Here we look at 6 crystals that contain nickel. Their density, mean nearest-neighbour distance and formation energy were calculated with optB86b-vdW in VASP and are given in the table.

\begin{tabular}{lrrrr}
\hline
crystal & structure & density (g/cm³) & mean nearest-neighbour distance (Å) & formation energy (eV/atom) \\
\hline
Ni2SiGe & P2\_1/m & 7.0 & 2.3080 & -0.4105 \\
AlNi & CsCl type & 6.0 & 2.4924 & -0.6675 \\
GaNi5As & P4/mmm & 8.6 & 2.3862 & -0.2962 \\
MnNi2Si & Heusler & 7.4 & 2.4495 & -0.3417 \\
ZnGa2Ni & P-3m1 & 6.9 & 2.4223 & -0.1547 \\
NiSi & Pmmn & 6.2 & 2.3469 & -0.4455 \\
\hline
\end{tabular}

GaNi5As has the highest density here, 8.6 g/cm³, while AlNi has the lowest density, 6.0 g/cm³. As a rule of thumb for this table, the density is higher in crystals whose formation energy is higher. The tendency does not hold everywhere. Compare ZnGa2Ni and MnNi2Si: the formation energy is -0.1547 eV/atom for ZnGa2Ni and -0.3417 eV/atom for MnNi2Si, while the density is 6.9 g/cm³ for ZnGa2Ni and 7.4 g/cm³ for MnNi2Si, so the density of ZnGa2Ni is lower.